**Point defects in crystals that contain nitrogen: computed outward shift of the neighbours and gap between filled and empty levels**

I calculated the outward shift of the neighbours and gap between filled and empty levels of 8 point defects in crystals that contain nitrogen with PBE in Quantum ESPRESSO. The results are in the table.

```
crystal	crystal structure	defect	mean outward shift of neighbours (Å)	gap between filled and empty levels (eV)
Si3N4	I-43d	Si-on-N antisite, cell of 28 atoms	0.3	0.40
Si2Ge3SnN8	Pm	N vacancy (site 8 of 8), cell of 27 atoms	0.1	0.00
Y2Sc2AlN5	Cm	N vacancy (next to 1 Al), cell of 29 atoms	0.1	0.00
ZnSiN2	P3m1	Zn vacancy, cell of 35 atoms	0.0	0.00
AlGa3In2N6	Cm	Al-on-Ga antisite (site 2 of 3), cell of 36 atoms	-0.1	1.06
SiGe5N8	F-43m	Si-on-Ge antisite (4-fold site), cell of 28 atoms	-0.1	1.71
Si3Ge3N8	Pm	Si-on-Ge antisite (site 2 of 3), cell of 28 atoms	-0.1	3.12
BN	–	N vacancy, sheet, cell of 31 atoms	-0.1	0.45
```

Of the crystals, 3 contain germanium. Their mean gap between filled and empty levels is 1.61 eV, that of the others 0.38 eV. As a tendency, a larger outward shift of the neighbours goes with a smaller gap between filled and empty levels. The Si-on-N antisite in Si3N4 and the Zn vacancy in ZnSiN2 go against this. The outward shift of the neighbours of the Si-on-N antisite in Si3N4 is larger (0.3 Å against 0.0 Å), but its gap between filled and empty levels is larger (0.40 eV against 0.00 eV).